## Maximum atomic spin moment, outward shift of the neighbours, maximum shift of a host atom and maximum gap near the Fermi level of titanium vacancies

Listed below are 8 titanium vacancies with their maximum atomic spin moment, outward shift of the neighbours, maximum shift of a host atom and maximum gap near the Fermi level, as computed with PBEsol in the unnamed code.

```
crystal    crystal structure                                                                  defect  max. spin moment of an atom (μB)  mean outward shift of neighbours (Å)  max. shift of a host atom (Å)  max. gap near the Fermi level (eV)
Sr2TiO4                 Immm  Ti vacancy, −0.75% biaxial strain in the (100) plane, cell of 34 atoms                             0.590                                 0.115                           0.22                               2.579
ZrTi3O8                   P2                              Ti vacancy (site 1 of 3), cell of 23 atoms                             0.636                                 0.181                           0.71                               1.960
SrTiO3              P6_3/mmc                              Ti vacancy (site 1 of 2), cell of 29 atoms                             0.415                                 0.105                           0.46                               2.419
TiO2                I4_1/amd                                            Ti vacancy, cell of 29 atoms                             0.457                                 0.189                           0.42                               2.122
TiNiO3                   R-3                                            Ti vacancy, cell of 39 atoms                             1.471                                 0.184                           0.25                               0.268
Ti2MnCdO6                 Pc                              Ti vacancy (site 2 of 2), cell of 39 atoms                             3.110                                 0.221                           0.64                               0.469
ZrTiO4                  Pmma                                            Ti vacancy, cell of 47 atoms                             0.735                                 0.258                           0.49                               1.733
Ti2CoNiO6                 R3                              Ti vacancy (site 2 of 2), cell of 39 atoms                             2.560                                 0.166                           0.24                               0.313
```

The maximum gap near the Fermi level is largest for the Ti vacancy in Sr2TiO4, at 2.579 eV, and smallest for the Ti vacancy in TiNiO3, at 0.268 eV. The table shows a tendency for the maximum atomic spin moment and the maximum gap near the Fermi level to vary in opposite directions. Contrary to this tendency, the maximum gap near the Fermi level of the Ti vacancy in Ti2MnCdO6 (0.469 eV) is larger than that of the Ti vacancy in TiNiO3 (0.268 eV), even though the maximum atomic spin moment of the Ti vacancy in Ti2MnCdO6 (3.110 μB) is larger than that of the Ti vacancy in TiNiO3 (1.471 μB).